### Films that contain indium: band gap, electron affinity and ionisation energy

HSE06 calculations in VASP 6.6.1 supply the band gap, electron affinity and ionisation energy for the 8 films that contain indium of this table. The crystal structures were relaxed with r2SCAN beforehand.

| crystal | crystal structure | film | band gap (eV) | electron affinity (eV) | ionisation energy (eV) |
|---|---|---|---|---|---|
| AlInP2(100) | Pmn2_1 | 8.0 Å | 2.7 | 3.4 | 6.089 |
| In3P2N(11-20) | P3m1 | 3.9 Å | 2.5 | 3.5 | 6.013 |
| In3As2P(100) | I-4m2 | 8.5 Å | 1.6 | 3.8 | 5.377 |
| In3SbAsP(010) | Cm | 8.9 Å | 1.6 | 3.6 | 5.265 |
| InAs(110) | zinc blende | 17.2 Å | 1.0 | 4.2 | 5.201 |
| In5Sb2As3(100) | I-4m2 | 8.9 Å | 1.2 | 3.8 | 4.993 |
| In3Sb2As(010) | Imm2 | 13.5 Å | 0.9 | 4.0 | 4.952 |
| GaInSb2(11-20) | R3m | 9.1 Å | 1.2 | 3.7 | 4.932 |

In most cases, a crystal with a larger band gap has a smaller electron affinity. In3As2P(100) has a larger band gap than GaInSb2(11-20) (1.6 eV against 1.2 eV). Its electron affinity, at 3.8 eV, is nevertheless larger than the 3.7 eV of GaInSb2(11-20).

The 4 crystals that contain phosphorus have a mean electron affinity of 3.6 eV. The others average 3.9 eV. At 4.2 eV, the electron affinity of InAs(110) is the largest in the table. That of AlInP2(100), at 3.4 eV, is the smallest.